The table below lists the minimum direct gaps of 7 crystals that contain selenium, calculated with PBE+SOC in Elk 10.4.9. Structure relaxation had been done in advance, with PBEsol. The column for mean atomic mass came from the formula alone, not from the calculations.

```
crystal,structure,minimum direct gap (eV),mean atomic mass (u)
SnSe,rock salt,0.20,98.84
CdSe,zinc blende,0.48,95.69
BaSe,rock salt,1.96,108.15
MgSe,rock salt,2.47,51.64
SrSe,rock salt,2.61,83.30
CaSe,rock salt,2.82,59.52
BeSe,zinc blende,4.29,43.99
```

The minimum direct gap ranged from 0.20 eV for SnSe to 4.29 eV for BeSe. In most cases, the crystals with the larger minimum direct gap showed the lower mean atomic mass. BaSe and SnSe went against the tendency. The minimum direct gap was larger for BaSe (1.96 eV) than for SnSe (0.20 eV), while the mean atomic mass of BaSe (108.15 u) was higher than that of SnSe (98.84 u). Along MgSe 2.47 eV, CaSe 2.82 eV, SrSe 2.61 eV, BaSe 1.96 eV, with one element stepping down its group, the minimum direct gap changed direction along the way.